For each of 6 crystals of space group P4mm that contain chlorine, the lattice parameter c and density given in the table were obtained from r2SCAN calculations carried out with the unnamed code.

| crystal | c (Å) | density (g/cm³) |
|---|---|---|
| Th2BrN2Cl | 7.411 | 8.14 |
| La2BiClF2 | 7.122 | 6.81 |
| In2Tl2IBr2Cl | 8.264 | 5.99 |
| La2SbClF2 | 7.063 | 5.89 |
| La2AsClF2 | 6.909 | 5.79 |
| In2Ag2IBr2Cl | 9.467 | 4.51 |

Of all entries, Th2BrN2Cl has the highest density and In2Ag2IBr2Cl the lowest density, at 8.14 g/cm³ and 4.51 g/cm³ respectively. No clear relation between density and lattice parameter c is apparent in this table. In the sequence La2AsClF2 5.79 g/cm³, La2SbClF2 5.89 g/cm³, La2BiClF2 6.81 g/cm³, only one element changes, descending one group of the periodic table, and each step raises the density.